Calculated mean nearest-neighbour distance, bulk modulus and transverse speed of sound across crystals that contain molybdenum

Covered here: 12 crystals that contain molybdenum, each with its mean nearest-neighbour distance, bulk modulus and transverse speed of sound as calculated by r2SCAN in the unnamed code.

```
crystal           mean nearest-neighbour distance (Å)  bulk modulus (GPa)  transverse speed of sound (km/s)
VNi4Mo (Pmmn)                                   2.507               245.4                              3.33
W5Mo3 (R32)                                     2.596               296.9                              2.84
Ta2VMoC2 (P3m1)                                 2.123               261.7                              3.41
AgMo3 (P4/mmm)                                  2.715               183.6                              2.59
WMoSiGe3 (Cm)                                   2.638               192.9                              4.09
NbCo4Mo (C2/m)                                  2.542               197.9                              2.83
MoAs (NiAs type)                                2.553               192.2                              3.73
MoB (I4_1/amd)                                  2.089               325.0                              5.04
TaWMoAs3 (P3m1)                                 2.563               196.2                              3.14
Ta2MoCN2 (Amm2)                                 2.062               321.2                              3.94
Mo2SiC (P-6m2)                                  2.293               269.2                              4.47
NbMoSiC (P-6m2)                                 2.284               231.6                              4.00
```

As a rule, though not always, the entries with a higher bulk modulus show a smaller mean nearest-neighbour distance. Consider W5Mo3 and NbMoSiC. Although the bulk modulus of W5Mo3 is higher (296.9 GPa against 231.6 GPa), its mean nearest-neighbour distance is larger: 2.596 Å against 2.284 Å. AgMo3 has the largest mean nearest-neighbour distance in the table, at 2.715 Å, and Ta2MoCN2 the smallest, at 2.062 Å.